### Computed values of mean nearest-neighbour distance and density for crystals that contain niobium

This table holds calculated mean nearest-neighbour distance and density for 15 crystals that contain niobium. I ran the calculations in tblite 0.8.0 at the GFN1-xTB level. Unlike the other columns, the mean atomic mass comes from the formula, not from the calculations.

```
crystal	structure	mean atomic mass (u)	mean nearest-neighbour distance (Å)	density (g/cm³)
NbW3SeS7	Pm	78.98	2.417	7.703
Nb2Se5	I4/mmm	82.95	2.390	3.689
NbSi5Ge3C3	P3m1	40.60	2.089	4.078
NbMoS3	P2_1/m	57.01	2.495	5.510
NbMoS4	P2/m	52.85	2.423	5.154
NbW6	I4/mmm	170.85	2.791	16.854
Nb15Sn	Pm-3m	94.52	2.870	8.400
Nb3CoS6	P6_322	53.00	2.293	5.767
NbWMo2S8	Imm2	60.43	2.427	5.856
NbWMo2S8	Cm	60.43	2.429	5.941
NbW3S8	P6_3/mmc	75.08	2.411	7.410
NbW7	P-4m2	172.47	2.659	16.481
NbAg7	Im-3m	106.00	2.878	9.590
NbW3S8	Imm2	75.08	2.410	7.382
NbW3SeS7	P3m1	78.98	2.427	7.684
```

The mean nearest-neighbour distance of NbAg7, 2.878 Å, is the largest in the table, and that of NbSi5Ge3C3, 2.089 Å, is the smallest. Crystals with a higher density mostly have a larger mean nearest-neighbour distance as well. One deviation concerns NbW3SeS7 (Pm) and NbMoS3: with 7.703 g/cm³ against 5.510 g/cm³, NbW3SeS7 (Pm) has the higher density, yet its mean nearest-neighbour distance, 2.417 Å, is smaller than the 2.495 Å of NbMoS3.